The table below lists the volume per atom and lattice parameter c of 6 crystals of space group P4/nmm that contain bromine, all calculated with SevenNet-l3i5 in SevenNet.

| crystal | volume per atom (Å³) | c (Å) |
|---|---|---|
| PbIBr | 38.52 | 7.72 |
| PbBrCl | 31.90 | 7.25 |
| SnBrCl | 30.50 | 7.14 |
| PbBrF | 25.13 | 6.58 |
| TiBrCl | 23.19 | 6.53 |
| FeBrCl | 21.90 | 6.41 |

No crystal in the table exceeds PbIBr in lattice parameter c, which reaches 7.72 Å there, and none falls below FeBrCl, at 6.41 Å. Every crystal here holds the same place in the ranking by volume per atom as in the ranking by lattice parameter c. If we separate out the 3 crystals that contain lead, their mean lattice parameter c is 7.18 Å, against 6.69 Å for the rest.